This table covers 9 point defects in crystals that contain nitrogen. For each one it gives the defect formation energy and outward shift of the neighbours. We calculated these with r2SCAN, using the unnamed plane-wave code.

```
crystal      crystal structure                                                                                defect  defect formation energy (eV)  mean outward shift of neighbours (Å)
AlGaIn5N7                  R3m                                     Al-on-In antisite (site 3 of 5), cell of 42 atoms                         -3.00                                -0.211
Al5GaAs3P2N                 Cm                                      P-on-As antisite (site 2 of 3), cell of 36 atoms                         -0.27                                -0.057
Zr3HfCN3                  Pmmm                                     Hf-on-Zr antisite (site 1 of 2), cell of 32 atoms                         -0.02                                -0.025
TaWMo2N4                 P-6m2                                                    W-on-Mo antisite, cell of 32 atoms                          0.56                                -0.014
CrMo3C2N2                P-6m2                                                     N-on-C antisite, cell of 32 atoms                         -1.02                                 0.017
Zr3HfNb2N6               P-6m2                                                   Zr-on-Hf antisite, cell of 48 atoms                          0.00                                 0.019
Zr2Hf2N3                   R3m  Hf vacancy (3-fold site), −0.8% biaxial strain in the (0001) plane, cell of 27 atoms                          2.86                                 0.053
TaNb2N3                  P-6m2                                                          Ta vacancy, cell of 23 atoms                          4.04                                 0.082
Y3Sc4N7                   C2/m                                             Y vacancy (site 2 of 2), cell of 41 atoms                          9.03                                 0.161
```

Crystals with a larger outward shift of the neighbours mostly have a higher defect formation energy as well. This is a trend, not a strict rule. An exception is the N-on-C antisite in CrMo3C2N2. Its outward shift of the neighbours is larger than that of the Hf-on-Zr antisite in Zr3HfCN3, at 0.017 Å against -0.025 Å. Its defect formation energy is lower, though, at -1.02 eV against -0.02 eV. In the table, the outward shift of the neighbours ranges from -0.211 Å for the Al-on-In antisite in AlGaIn5N7 to 0.161 Å for the Y vacancy in Y3Sc4N7. So the Y vacancy in Y3Sc4N7 has the largest outward shift of the neighbours and the Al-on-In antisite in AlGaIn5N7 the smallest outward shift of the neighbours.

The defects carry no charge. Their energies count atoms as exchanged with the pure elements.